## Calculated change in volume per atom and distance to the site's neighbours for zinc-doped crystals

The table lists change in volume per atom and distance to the site's neighbours for 10 zinc-doped crystals, calculated with SevenNet-0 in SevenNet.

<table>
<tr><th>crystal</th><th>crystal structure</th><th>defect</th><th>change in volume (%)</th><th>mean distance to neighbours (Å)</th></tr>
<tr><td>CoPtSi4</td><td>P4/mmm</td><td>Zn-doped, cell of 24 atoms</td><td>3.46</td><td>2.5631</td></tr>
<tr><td>LiGaSe2</td><td>I-42d</td><td>Zn-doped, cell of 32 atoms</td><td>-0.04</td><td>2.5301</td></tr>
<tr><td>AlGa4In3P8</td><td>Pm</td><td>Zn-doped, cell of 32 atoms</td><td>0.05</td><td>2.4038</td></tr>
<tr><td>NaBiSeS</td><td>R3m</td><td>Zn-doped, cell of 28 atoms</td><td>0.74</td><td>2.8490</td></tr>
<tr><td>AlInS3</td><td>R32</td><td>Zn-doped, cell of 30 atoms</td><td>1.49</td><td>2.7720</td></tr>
<tr><td>Al2NiO4</td><td>spinel</td><td>Zn-doped, cell of 56 atoms</td><td>0.91</td><td>2.1050</td></tr>
<tr><td>CdS</td><td>NiAs type</td><td>Zn-doped, cell of 36 atoms</td><td>-1.12</td><td>2.6711</td></tr>
<tr><td>Mo</td><td>bcc</td><td>Zn-doped, cell of 32 atoms</td><td>0.05</td><td>2.7532</td></tr>
<tr><td>Al3B5N8</td><td>Cm</td><td>Zn-doped, cell of 32 atoms</td><td>0.86</td><td>1.9115</td></tr>
<tr><td>LiH</td><td>I4/mmm</td><td>Zn-doped, −1% biaxial strain in the (001) plane, cell of 54 atoms</td><td>1.58</td><td>1.8627</td></tr>
</table>

Of all entries, Zn-doped CoPtSi4 has the largest change in volume per atom at 3.46 %, while Zn-doped CdS has the smallest at -1.12 %. The distance to the site's neighbours and the change in volume per atom show no clear relation in this table. Zn-doped CoPtSi4 (distance to the site's neighbours 2.5631 Å, change in volume per atom 3.46 %) and Zn-doped LiGaSe2 (distance to the site's neighbours 2.5301 Å, change in volume per atom -0.04 %) match in distance to the site's neighbours but not in change in volume per atom.